# A worked example: density and volume per atom in crystals that contain tellurium

We calculated the density and volume per atom of 13 crystals that contain tellurium with r2SCAN+SOC, running the calculations in the unnamed code. The table gathers the results. The mean atomic mass was not calculated in the usual sense. You can get it from the formula alone. It is worth remembering that not all of these crystals may be possible to make. Calculations like these cannot tell us that, and some exist only on paper.

| crystal | density (g/cm³) | volume per atom (Å³) | mean atomic mass (u) |
|---|---|---|---|
| Hg6Te3SeS2 (P31m) | 7.736 | 30.9 | 144.1 |
| ZnPbTe2 (I4/mcm) | 7.637 | 28.7 | 131.9 |
| SnTe (rock salt) | 6.333 | 32.3 | 123.2 |
| InTe (I4/mcm) | 6.041 | 33.3 | 121.2 |
| Zn2HgTe3 (I2_12_12_1) | 7.145 | 27.7 | 119.0 |
| ZnCdTe2 (P-4m2) | 5.654 | 31.8 | 108.2 |
| ZnTe (NiAs type) | 6.743 | 23.8 | 96.5 |
| Zn3PbTe2SeS (Cm) | 5.842 | 27.3 | 96.2 |
| CoTe (NiAs type) | 8.976 | 17.3 | 93.3 |
| Zn3CdTe2SeS (Cm) | 5.351 | 26.2 | 84.3 |
| Sn2TeS3 (R-3m) | 4.844 | 26.3 | 76.9 |
| Zn6Te3SeS2 (P31m) | 5.186 | 24.5 | 76.5 |
| MgTe (NiAs type) | 4.789 | 26.3 | 76.0 |

Of all the crystals listed, InTe has the largest volume per atom and CoTe the smallest volume per atom, with 33.3 Å³ and 17.3 Å³. In this table, mean atomic mass and volume per atom tend to move in the same direction, with a higher mean atomic mass in most cases pairing with a larger volume per atom. The trend breaks for CoTe and MgTe: CoTe has a higher mean atomic mass (93.3 u, against 76.0 u for MgTe), but the volume per atom of CoTe is smaller, at 17.3 Å³ against 26.3 Å³.